### Crystals that contain oxygen: calculated band gaps

The values in the table below are the band gaps of 9 crystals that contain oxygen, calculated with r2SCAN using VASP. The crystal structures themselves had been relaxed beforehand with PBEsol. The mean atomic mass follows from the formula of each crystal and is not one of the calculated results.

```
crystal	mean atomic mass (u)	band gap (eV)
BaSc2HfO6 (Pmc2_1)	50.2	4.07
ZrTiO4 (P2/c)	33.8	3.25
AlInO3 (R32)	38.0	3.23
NbGaO4 (P-4m2)	37.8	2.74
BaHfAl2O6 (P4/mmm)	46.6	2.47
Cu7AuO4 (P2/m)	58.8	0.64
LiTi2O4 (spinel)	23.8	0.00
InAgSO (R3m)	67.7	0.00
Zr2TaNbO8 (P-4m2)	48.7	0.00
```

As far as this table goes, the band gap shows no clear dependence on the mean atomic mass.